# Maximum atomic spin moment, density, orbital moment of the most magnetic element and density of states near the Fermi level across crystals of space group P-3m1

For 7 crystals of space group P-3m1, maximum atomic spin moment, density, orbital moment of the most magnetic element and density of states near the Fermi level were calculated with PBEsol, using VASP 6.6.1. The results are tabulated below.

```
crystal	max. spin moment of an atom (μB)	density (g/cm³)	orbital moment of the most magnetic element (μB)	DOS within 0.2 eV of the Fermi level (states/eV per atom)
Co3Pt2	1.82	14.9	0.0898	0.96
Co3Pd2	1.79	10.6	0.0894	1.01
Co3Ni2	1.64	9.4	0.0700	1.13
MnFe3Co2	2.54	8.6	0.0501	1.01
CaMn2Bi2	3.87	7.1	0.0777	1.19
CaMn2As2	2.22	5.5	0.0202	0.68
CaMn2P2	1.73	4.4	0.0093	0.67
```

A higher density generally goes with a higher orbital moment of the most magnetic element, though not in every case. The tendency does not hold for Co3Ni2 and CaMn2Bi2. Despite a higher density (9.4 g/cm³ against 7.1 g/cm³), Co3Ni2 has a lower orbital moment of the most magnetic element, 0.0700 μB against 0.0777 μB. Of all entries, Co3Pt2 shows the highest orbital moment of the most magnetic element (0.0898 μB) and CaMn2P2 the lowest (0.0093 μB).